The lattice parameter b and volume per atom given here for 7 crystals of space group Immm that contain silver come from PBE+U calculations in VASP. The formula, not the calculation, gives the mean atomic mass.

\begin{tabular}{lrrr}
\hline
crystal & b (Å) & volume per atom (Å³) & mean atomic mass (u) \\
\hline
V4Cu3AgO12 & 7.410 & 10.1 & 34.7 \\
MnAgF5 & 6.643 & 15.0 & 36.8 \\
Gd4Sc5Ag5Ge8 & 10.047 & 21.0 & 89.7 \\
Gd3ZnGa8Ag2 & 9.523 & 19.4 & 93.6 \\
Gd2TmGa8Ag3 & 9.575 & 19.4 & 97.5 \\
Gd3Ag4Ge4 & 7.160 & 20.9 & 108.5 \\
EuIn6Ag6 & 9.900 & 22.1 & 114.5 \\
\hline
\end{tabular}

- The volume per atom ranges from 10.1 Å³ for V4Cu3AgO12 to 22.1 Å³ for EuIn6Ag6.
- The mean atomic mass mostly follows the volume per atom, being higher in crystals whose volume per atom is larger.
- Gd4Sc5Ag5Ge8 is an exception: its volume per atom is larger than that of Gd2TmGa8Ag3 (21.0 Å³ against 19.4 Å³), yet its mean atomic mass is lower (89.7 u against 97.5 u).
- Of the crystals, 4 contain gadolinium. Their mean volume per atom is 20.2 Å³, against 15.7 Å³ for the rest.